### Point defects in crystals that contain ruthenium: calculated change in volume per atom and density of states near the Fermi level

The table below collects the change in volume per atom and density of states near the Fermi level of 16 point defects in crystals that contain ruthenium, all of which were calculated at the PBEsol level with the unnamed code.

| crystal | crystal structure | defect | change in volume (%) | DOS within 0.4 eV of the Fermi level (states/eV per atom) |
|---|---|---|---|---|
| V15Ru | Pm-3m | Fe-doped, cell of 32 atoms | −0.912 | 1.334 |
| Ti4NiRu5 | P4/mmm | 10% Fe | −0.667 | 0.691 |
| LaRu4P12 | Im-3 | Ni-doped, cell of 34 atoms | −0.661 | 0.137 |
| RuO2 | P4_2/mnm | As-doped, cell of 24 atoms | −0.575 | 0.609 |
| Mn2PtRuP2 | Pmn2_1 | 12.5% Co | −0.490 | 0.506 |
| Al12CuRu | Amm2 | Zn-doped, cell of 56 atoms | −0.029 | 0.401 |
| RuSi | CsCl type | Cu-doped, cell of 32 atoms | 0.012 | 0.228 |
| RuMo | WC type | W-doped, cell of 36 atoms | 0.078 | 0.935 |
| CaRuO3 | P6_322 | Na-doped, cell of 30 atoms | 0.375 | 0.559 |
| Pt3Ru2 | R-3m | Au-doped, cell of 35 atoms | 0.379 | 1.035 |
| AlCoCuRu | I-4m2 | Ga-doped, cell of 32 atoms | 0.675 | 0.999 |
| Mg3Sc2Ru | P4/mmm | Ca-doped, cell of 54 atoms | 1.282 | 0.471 |
| Co6Ru | C2/m | 8.33% Al | 1.709 | 1.383 |
| Sr2RuO4 | I4/mmm | Sb-doped, cell of 35 atoms | 1.944 | 0.377 |
| BaRuO3 | P6_3/mmc | Zr-doped, cell of 40 atoms | 2.180 | 0.560 |
| TiAlRu2 | P4/mmm | 25% Ag | 3.805 | 0.374 |

Across the table, the density of states near the Fermi level and the change in volume per atom appear largely unrelated.